**Ionisation energy and band gap for films that contain oxygen**

Calculated values (PBEsol, SIESTA) of the ionisation energy and band gap are listed for 10 films that contain oxygen. Structures: relaxed with LDA before these calculations.

```
crystal        crystal structure    film  ionisation energy (eV)  band gap (eV)
Au4S3O3(100)                  C2  17.1 Å                    5.78            0.2
ScInO3(11-20)                R-3  10.7 Å                    6.41            2.4
TaNbO5(100)               Pmn2_1   3.8 Å                    6.48            2.6
KScO2(11-20)                R-3m   4.8 Å                    3.37            2.7
Al2O3(001)                  C2/m  21.7 Å                    6.68            3.0
NaNbO3(11-20)                R3c   5.4 Å                    5.40            3.3
LiNbO3(11-20)                R3c   5.1 Å                    6.56            3.5
MgSiO3(001)                 Pnma   9.5 Å                    6.69            3.6
ZrSiO4(110)             I4_1/amd   9.3 Å                    7.69            4.3
HfSiO4(110)             I4_1/amd   6.9 Å                    7.74            4.4
```

The largest band gap belongs to HfSiO4(110), at 4.4 eV. The smallest belongs to Au4S3O3(100), at 0.2 eV. Crystals with a larger band gap mostly have a higher ionisation energy as well. This does not hold for NaNbO3(11-20) and TaNbO5(100). The band gap of NaNbO3(11-20), 3.3 eV, exceeds the 2.6 eV of TaNbO5(100), but the ionisation energy of NaNbO3(11-20) is lower: 5.40 eV against 6.48 eV. Another exception follows from the values. Band gap: KScO2(11-20) 2.7 eV, Au4S3O3(100) 0.2 eV. Ionisation energy: KScO2(11-20) 3.37 eV, Au4S3O3(100) 5.78 eV. Thus KScO2(11-20) has the larger band gap of the two, while its ionisation energy is lower. The 3 crystals that contain silicon have a mean band gap of 4.1 eV, the others one of 2.5 eV.